This page gives calculated ionisation energy, minimum direct gap and electron affinity for 12 films with (11-20) faces. The calculations were done in VASP at the HSE06 level. We relaxed the structures with PBE first and then ran the calculations on them.

| crystal | crystal structure | film | ionisation energy (eV) | minimum direct gap (eV) | electron affinity (eV) |
|---|---|---|---|---|---|
| Pb3TeSeS(11-20) | P3m1 | 6.6 Å | 5.0 | 1.401 | 3.79 |
| ZnBe3Te2S2(11-20) | R3m | 7.7 Å | 6.0 | 3.445 | 3.01 |
| SnPbSeS(11-20) | R3m | 6.4 Å | 4.6 | 1.247 | 3.80 |
| Si3GeSn2(11-20) | P3m1 | 6.3 Å, H-capped | 5.2 | 2.132 | 3.08 |
| MgAl2N2(11-20) | R-3m | 4.5 Å | 4.1 | 0.922 | 3.21 |
| ZnS(11-20) | R3m | 5.8 Å | 6.9 | 3.815 | 3.08 |
| Li2ICl(11-20) | R-3m | 10.0 Å | 6.5 | 4.553 | 1.90 |
| MgCd2O3(11-20) | P3m1 | 5.2 Å | 6.4 | 2.560 | 3.89 |
| GaAlAs2(11-20) | R3m | 4.1 Å | 5.9 | 2.582 | 3.43 |
| SnC(11-20) | wurtzite | 5.4 Å, H-capped | 5.6 | 4.002 | 1.72 |
| MgPbTeSe(11-20) | R3m | 8.5 Å | 5.5 | 2.388 | 3.33 |
| InBPN(11-20) | R3m | 6.8 Å | 5.3 | 1.270 | 4.09 |

In terms of ionisation energy, MgAl2N2(11-20) sits at the low end with 4.1 eV and ZnS(11-20) at the high end with 6.9 eV. On the whole, the ionisation energy and the minimum direct gap go up together: a higher ionisation energy tends to come with a larger minimum direct gap.

The trend breaks for MgCd2O3(11-20) and SnC(11-20). MgCd2O3(11-20) has an ionisation energy of 6.4 eV and SnC(11-20) one of 5.6 eV, yet the minimum direct gap is 2.560 eV for MgCd2O3(11-20) and 4.002 eV for SnC(11-20), so smaller for MgCd2O3(11-20). For SnC(11-20) and MgPbTeSe(11-20) the ionisation energy is nearly the same (5.6 eV vs. 5.5 eV), but the minimum direct gap differs noticeably (4.002 eV vs. 2.388 eV).